## Calculated density of states near the Fermi level and Fermi velocity of crystals that contain carbon

Below, 14 crystals that contain carbon are listed together with their density of states near the Fermi level and Fermi velocity. All values were computed in GPAW with PW91. All values refer to crystal structures that had been relaxed with PBEsol in an earlier step.

| crystal | DOS within 0.2 eV of the Fermi level (states/eV per atom) | mean Fermi velocity (×10⁵ m/s) |
|---|---|---|
| MgBC (P-6m2) | 0.163 | 11.7 |
| NbWC2 (Pmm2) | 0.610 | 3.7 |
| ZrWC2 (P-6m2) | 0.642 | 3.1 |
| TaSiC2 (R3m) | 0.389 | 3.7 |
| ZrC (rock salt) | 0.152 | 5.6 |
| TiWC2 (Pmm2) | 0.820 | 2.7 |
| HfCrCN (P3m1) | 0.410 | 3.1 |
| TaVC2 (P4/mmm) | 0.497 | 5.2 |
| WMoC2 (Pmm2) | 0.188 | 5.0 |
| TiVCN (P4/mmm) | 0.539 | 4.9 |
| HfWCN (P3m1) | 0.365 | 3.6 |
| HfMoCN (P3m1) | 0.358 | 3.5 |
| VWC2 (Pmm2) | 0.727 | 3.0 |
| NbSiC2 (R3m) | 0.465 | 3.4 |

With 0.820 states/eV per atom, TiWC2 has the highest density of states near the Fermi level of all entries, whereas the density of states near the Fermi level of ZrC, 0.152 states/eV per atom, is the lowest. A higher Fermi velocity is, for most entries, accompanied by a lower density of states near the Fermi level.

The trend does not hold for TaVC2 and HfMoCN. Although the Fermi velocity of TaVC2, 5.2 ×10⁵ m/s, is higher than that of HfMoCN, 3.5 ×10⁵ m/s, the density of states near the Fermi level of TaVC2 (0.497 states/eV per atom) is higher than that of HfMoCN (0.358 states/eV per atom). Likewise, NbWC2 combines a higher Fermi velocity than HfCrCN (3.7 ×10⁵ m/s versus 3.1 ×10⁵ m/s) with a higher density of states near the Fermi level (0.610 states/eV per atom versus 0.410 states/eV per atom). Among the entries, 6 crystals contain tungsten. Their mean density of states near the Fermi level is 0.559 states/eV per atom, against 0.372 states/eV per atom for the rest of the table. Descending the group gives HfCrCN 0.410 states/eV per atom, HfMoCN 0.358 states/eV per atom, HfWCN 0.365 states/eV per atom, so the density of states near the Fermi level does not vary monotonically with the position in the group.

Calculations of this kind do not show whether all of these crystals can be made, and some of them exist only on paper.